Crystals of space group P-6m2 with their calculated elastic constant C44, volume per atom and minimum optical phonon frequency

The elastic constant C44, volume per atom and minimum optical phonon frequency of 20 crystals of space group P-6m2 are collected here. Each value is the result of a calculation with EAM in LAMMPS 22 Jul 2025.

| crystal | C44 (GPa) | volume per atom (Å³) | min. optical phonon at Γ (cm⁻¹) |
|---|---|---|---|
| FeCo2Ni | 50.95 | 11.149 | 84.64 |
| Co2NiCu | 53.91 | 11.266 | 85.14 |
| Co3Cu | 57.16 | 11.290 | 88.38 |
| Co6NiPt | 66.74 | 11.351 | 102.20 |
| Co5Cu3 | 47.17 | 11.437 | 44.84 |
| CoCu3 | 37.46 | 11.753 | 72.20 |
| TaNi6W | 40.01 | 11.794 | 46.44 |
| Co6NiAg | 54.46 | 11.976 | 98.99 |
| TaCo6W | 47.13 | 12.165 | 41.45 |
| Co3Pd | 52.88 | 12.213 | 77.45 |
| Co2CuAg | 41.31 | 13.020 | 67.26 |
| CoNi4Pd5 | 36.21 | 13.253 | 27.56 |
| CoCu2Ag | 26.31 | 13.318 | 51.32 |
| AlCo2Ag | 39.50 | 14.043 | 79.28 |
| TiCo2Ag | 43.25 | 14.378 | 76.23 |
| TiTaCu2 | 31.77 | 14.660 | 55.94 |
| Ni2Cu3Ag3 | 12.57 | 14.919 | -54.87 |
| PdPt5 | 42.35 | 15.130 | 30.89 |
| NiAg3 | 27.99 | 15.898 | 53.19 |
| AgAu2Pt | 24.80 | 16.504 | 35.44 |

Crystals with a larger volume per atom tend to have a lower elastic constant C44. Compare TiCo2Ag with CoCu3. With 14.378 Å³ against 11.753 Å³, TiCo2Ag has the larger volume per atom. Its elastic constant C44, however, is higher, at 43.25 GPa against 37.46 GPa.

PdPt5 and CoNi4Pd5 form a further exception. For PdPt5 the volume per atom is 15.130 Å³ and for CoNi4Pd5 it is 13.253 Å³, so PdPt5 has the larger volume per atom. Even so, the elastic constant C44 of PdPt5, 42.35 GPa, is higher than that of CoNi4Pd5, 36.21 GPa. At one end of the volume per atom column stands AgAu2Pt with 16.504 Å³. At the other end stands FeCo2Ni with 11.149 Å³. Of the crystals listed, 14 contain cobalt. Their mean volume per atom is 12.329 Å³, while the remaining crystals average 14.818 Å³. Ni2Cu3Ag3 and PdPt5 have nearly the same volume per atom, 14.919 Å³ and 15.130 Å³, but clearly different elastic constants C44: 12.57 GPa and 42.35 GPa. A negative frequency in this table stands for an imaginary one. It means the structure is not stable in this form.